Listed below are bulk modulus, transverse speed of sound and Poisson's ratio of 11 crystals that contain oxygen. All values were calculated with PBE using VASP 6.6.1.

```json
[
  {"crystal": "AlInO3 (P6_3/mmc)", "bulk modulus (GPa)": 183, "transverse speed of sound (km/s)": 3.97, "Poisson's ratio": 0.29},
  {"crystal": "MgBe3O4 (I-42m)", "bulk modulus (GPa)": 179, "transverse speed of sound (km/s)": 5.81, "Poisson's ratio": 0.27},
  {"crystal": "YTaO4 (I4_1md)", "bulk modulus (GPa)": 176, "transverse speed of sound (km/s)": 3.13, "Poisson's ratio": 0.33},
  {"crystal": "HfZnO3 (R3c)", "bulk modulus (GPa)": 164, "transverse speed of sound (km/s)": 3.07, "Poisson's ratio": 0.30},
  {"crystal": "LiScO2 (P-6m2)", "bulk modulus (GPa)": 130, "transverse speed of sound (km/s)": 4.40, "Poisson's ratio": 0.31},
  {"crystal": "MgZnO2 (P-4m2)", "bulk modulus (GPa)": 122, "transverse speed of sound (km/s)": 3.26, "Poisson's ratio": 0.34},
  {"crystal": "Cd2SnO4 (Imma)", "bulk modulus (GPa)": 116, "transverse speed of sound (km/s)": 2.42, "Poisson's ratio": 0.35},
  {"crystal": "TiSi2GeN4O2 (P1)", "bulk modulus (GPa)": 101, "transverse speed of sound (km/s)": 4.30, "Poisson's ratio": 0.26},
  {"crystal": "Zn4TeSeO2 (P-42m)", "bulk modulus (GPa)": 74, "transverse speed of sound (km/s)": 2.10, "Poisson's ratio": 0.35},
  {"crystal": "CsLiWO4 (F-43m)", "bulk modulus (GPa)": 33, "transverse speed of sound (km/s)": 1.73, "Poisson's ratio": 0.33},
  {"crystal": "SiGeSnO6 (P1)", "bulk modulus (GPa)": 30, "transverse speed of sound (km/s)": 2.29, "Poisson's ratio": 0.23}
]
```

Transverse speed of sound ranges from 1.73 km/s for CsLiWO4 to 5.81 km/s for MgBe3O4. As a rule, though not in every case, the crystals with a higher bulk modulus also have a higher transverse speed of sound. HfZnO3 and TiSi2GeN4O2 go against this tendency. The bulk modulus of HfZnO3 is 164 GPa and that of TiSi2GeN4O2 is 101 GPa, but the transverse speed of sound of HfZnO3, 3.07 km/s, is lower than that of TiSi2GeN4O2, 4.30 km/s. Transverse speed of sound values of 3.97 km/s for AlInO3 and 4.40 km/s for LiScO2 give another exception: the transverse speed of sound of AlInO3 is lower, although its bulk modulus is higher (183 GPa against 130 GPa). MgBe3O4 and YTaO4 match in bulk modulus (179 GPa against 176 GPa) but not in transverse speed of sound (5.81 km/s against 3.13 km/s). Whether every crystal here can actually be made is not shown by calculations of this kind. Some exist only on paper.